This section reports calculated volume per atom, elastic constant C44 and Young's modulus for 14 crystals of space group P3m1. All values were obtained with PBEsol as implemented in the unnamed code.

| crystal | volume per atom (Å³) | C44 (GPa) | Young's modulus (GPa) |
|---|---|---|---|
| HgCdSe2 | 28.50 | 12.0 | 38.78 |
| Ge3Pb2C | 24.13 | 20.6 | 65.02 |
| GeSn2Se2S | 23.93 | 34.5 | 69.33 |
| Ga4SbAs2P | 23.40 | 31.7 | 95.62 |
| GaAl3As4 | 22.79 | 31.6 | 99.19 |
| AlGaAsP3 | 20.67 | 43.6 | 79.12 |
| Si2Ge2SnC | 19.36 | 50.6 | 142.18 |
| InCu2Au | 15.71 | 34.5 | 69.72 |
| Nb2CoNi2Si4 | 14.33 | 73.3 | 154.35 |
| GeC | 11.88 | 131.2 | 358.81 |
| Si5PbC6 | 11.47 | 116.3 | 336.57 |
| TaSi3C4 | 11.29 | 67.9 | 299.06 |
| Hf2WCN2 | 11.23 | 139.7 | 453.55 |
| Al5GaN6 | 10.62 | 105.9 | 292.72 |

At the two ends of the range in Young's modulus are HgCdSe2, with 38.78 GPa, and Hf2WCN2, with 453.55 GPa. A higher elastic constant C44 mostly goes together with a higher Young's modulus in this table. Not every pair follows the trend, however. GeSn2Se2S has a higher elastic constant C44 than GaAl3As4, with 34.5 GPa compared with 31.6 GPa, but its Young's modulus of 69.33 GPa is lower than the 99.19 GPa of GaAl3As4. The 6 crystals that contain carbon have a mean Young's modulus of 275.87 GPa, compared with 112.35 GPa for the remaining ones.